# Log entry: band gaps of crystals with the cubic perovskite structure

Calculated values, PBEsol in FLEUR MaX-R8.1: band gaps for 8 crystals with the cubic perovskite structure, one row per crystal. The crystal structures had been relaxed with r2SCAN before these calculations. Mean atomic masses follow from the formulas alone.

| crystal | band gap (eV) | mean atomic mass (u) |
|---|---|---|
| CrPbO3 | 0.0 | 61 |
| BaTiS3 | 0.0 | 56 |
| CsNbO3 | 1.3 | 55 |
| LaAlO3 | 3.4 | 43 |
| CsSbO3 | 0.0 | 61 |
| YAlO3 | 2.8 | 33 |
| ScAlO3 | 1.4 | 24 |
| BaFeO3 | 0.0 | 48 |

Going down the group in the series ScAlO3 1.4 eV, YAlO3 2.8 eV, LaAlO3 3.4 eV, the band gap rises at each step. Crystals with a higher mean atomic mass mostly have a smaller band gap, though not in every case. Compare LaAlO3 and ScAlO3. The mean atomic mass of LaAlO3 is higher (43 u against 24 u), and still its band gap is larger (3.4 eV against 1.4 eV). Mean band gap: 2.5 eV over the 3 crystals that contain aluminium, 0.3 eV over all others.